**Table of change in volume per atom and distance to the site's neighbours for point defects in crystals that contain molybdenum**

For 15 point defects in crystals that contain molybdenum, we calculated the change in volume per atom and distance to the site's neighbours with PBE+D3(BJ), using GPAW 26.7.0. The results are collected in the table.

```
crystal     crystal structure                                                              defect  change in volume (%)  mean distance to neighbours (Å)
Mo4Se5S3                 P3m1                                           P-doped, cell of 36 atoms                 -0.79                             2.44
WMo3TeSe7                  Cm                                           S-doped, cell of 24 atoms                 -0.71                             2.41
TaMoSe2S2               P-6m2  Sb-doped, −3% biaxial strain in the (0001) plane, cell of 24 atoms                 -0.61                             2.52
WMoSe2S2                P-6m2                    25% As, +1.5% biaxial strain in the (0001) plane                 -0.43                             2.58
MoSe2                P6_3/mmc  Fe-doped, −2% biaxial strain in the (0001) plane, cell of 24 atoms                 -0.36                             2.45
Mo4Se3S5                   Pm                                                              10% Cl                 -0.28                             2.50
Mo4Te4Se3S               P3m1                                          Bi-doped, cell of 36 atoms                 -0.23                             2.88
ZrMoS4                  P-6m2                                                              25% Nb                  0.84                             2.48
Mo4Te3SeS4               P3m1                                                              25% Cl                  0.92                             2.55
NbMo3SeS7                P3m1                                          Sb-doped, cell of 36 atoms                  1.05                             2.94
TiMoSeS3                 P3m1                                          Sb-doped, cell of 24 atoms                  2.50                             2.92
WMo3Se2S6                  Pm                                                            8.33% Bi                  2.87                             2.87
WMoTe2S2                 P3m1                                                              25% In                  3.11                             3.28
MoTe2                  P2_1/m                                                              25% In                  3.99                             3.01
MoSnS4                  P-6m2                                                              25% Cl                  4.36                             2.79
```

Crystals with a larger change in volume per atom tend to have a larger distance to the site's neighbours as well. Not every pair fits. Take ZrMoS4 with 25% Nb (change in volume per atom 0.84 %, distance to the site's neighbours 2.48 Å) and WMoSe2S2 with 25% As (change in volume per atom -0.43 %, distance to the site's neighbours 2.58 Å): ZrMoS4 with 25% Nb has the larger change in volume per atom, yet its distance to the site's neighbours is smaller. The change in volume per atom ranges from -0.79 % for P-doped Mo4Se5S3 to 4.36 % for MoSnS4 with 25% Cl.